Mean nearest-neighbour distance, minimum direct gap and density of crystals with the antifluorite structure

The mean nearest-neighbour distance, minimum direct gap and density of 11 crystals with the antifluorite structure were calculated with r2SCAN+rVV10 in VASP and are tabulated below.

| crystal | mean nearest-neighbour distance (Å) | minimum direct gap (eV) | density (g/cm³) |
|---|---|---|---|
| Cs2Te | 3.8444 | 2.5 | 3.734 |
| Li2Te | 2.8108 | 3.8 | 3.436 |
| Rb2Te | 3.6764 | 2.4 | 3.240 |
| Mg2Ge | 2.7460 | 1.7 | 3.158 |
| Na2Te | 3.1406 | 2.6 | 3.022 |
| Rb2S | 3.3415 | 2.7 | 2.934 |
| Mg2C | 2.3414 | 2.0 | 2.547 |
| K2Te | 3.5202 | 2.6 | 2.544 |
| Be2C | 1.8731 | 4.6 | 2.465 |
| Li2O | 1.9774 | 6.3 | 2.084 |
| Mg2Si | 2.7360 | 2.5 | 2.019 |

Be2C has the smallest mean nearest-neighbour distance (1.8731 Å), and Cs2Te the largest (3.8444 Å). Mean nearest-neighbour distance and density tend to rise together, a larger mean nearest-neighbour distance mostly going with a higher density. The tendency does not hold for K2Te and Mg2Ge: the mean nearest-neighbour distance of K2Te is larger (3.5202 Å against 2.7460 Å), while its density is lower (2.544 g/cm³ against 3.158 g/cm³). Along Mg2C 2.3414 Å, Mg2Si 2.7360 Å, Mg2Ge 2.7460 Å, with one element descending its group, the mean nearest-neighbour distance grows at every step.